Here we look at 11 crystals that contain strontium. Their formation energy, volume per atom and minimum direct gap, given in the table, come from calculations with r2SCAN carried out in the unnamed plane-wave code. Note that the column for the mean atomic mass comes from the formula alone and not from the calculations.

| crystal | formation energy (eV/atom) | volume per atom (Å³) | mean atomic mass (u) | minimum direct gap (eV) |
|---|---|---|---|---|
| SrCaTi2O6 (Amm2) | -3.424 | 11.775 | 32 | 2.8 |
| SrCaTiPbO6 (I-4) | -2.633 | 12.861 | 48 | 2.3 |
| SrSnO3 (cubic perovskite) | -2.449 | 13.384 | 51 | 3.0 |
| SrCaHf2O6 (Amm2) | -3.563 | 13.909 | 58 | 4.8 |
| Sr2CdWO6 (Imm2) | -2.567 | 13.949 | 57 | 3.6 |
| SrHf2PbO6 (Amm2) | -3.186 | 14.171 | 75 | 4.2 |
| Sr4TaRhO8 (C2/m) | -2.827 | 14.196 | 54 | 1.3 |
| Sr2Au2SeSF2 (P4mm) | -2.100 | 19.323 | 90 | 0.7 |
| SrSnS3 (Pnma) | -1.321 | 22.982 | 61 | 1.4 |
| SrS3 (Aea2) | -1.232 | 25.177 | 46 | 1.3 |
| Sr3BiAs (Pm-3m) | -1.081 | 40.072 | 109 | 0.2 |

The minimum direct gap is largest for SrCaHf2O6, at 4.8 eV, and smallest for Sr3BiAs, at 0.2 eV. The formation energy and the minimum direct gap tend to move in opposite directions: where the formation energy is higher, the minimum direct gap is usually smaller.

One exception is SrSnO3 compared with Sr4TaRhO8. Its formation energy of -2.449 eV/atom exceeds the -2.827 eV/atom of Sr4TaRhO8, while its minimum direct gap of 3.0 eV is larger than the 1.3 eV of Sr4TaRhO8. We find another departure from the pattern in Sr2CdWO6 and SrCaTi2O6. With -2.567 eV/atom, the formation energy of Sr2CdWO6 is higher than the -3.424 eV/atom of SrCaTi2O6, and yet the minimum direct gap of Sr2CdWO6, 3.6 eV, is larger than that of SrCaTi2O6, 2.8 eV. For the 7 crystals that contain oxygen, the minimum direct gap averages 3.1 eV, whereas the remaining crystals have a mean of 0.9 eV.